# Computed band gaps of crystals of two elements

Using VASP 6.6.1 and HLE17, the band gaps were calculated for 9 crystals of two elements. The results are tabulated below. Structural relaxation was carried out beforehand with r2SCAN, and the resulting structures were used without further change. Unlike the other columns, the mean atomic mass is obtained from the formula rather than from the calculations.

\begin{tabular}{lrr}
\hline
crystal & band gap (eV) & mean atomic mass (u) \\
\hline
CoW (CsCl type) & 0.0 & 121.39 \\
ZnTe (zinc blende) & 1.9 & 96.49 \\
InAs (zinc blende) & 0.0 & 94.87 \\
Cu5Ag3 (P2/m) & 0.0 & 80.17 \\
GeSe2 (P3\_121) & 1.4 & 76.86 \\
BeTe (zinc blende) & 3.2 & 68.31 \\
AlAs (P4\_2/mnm) & 2.2 & 50.95 \\
Al2O3 (R-3c) & 7.0 & 20.39 \\
MgO (rock salt) & 5.6 & 20.15 \\
\hline
\end{tabular}

Crystals with a higher mean atomic mass tend to have a smaller band gap, although the trend is not without exceptions. ZnTe and Cu5Ag3 run counter to this tendency. ZnTe has the higher mean atomic mass of the two, 96.49 u against 80.17 u, but a larger band gap, 1.9 eV against 0.0 eV.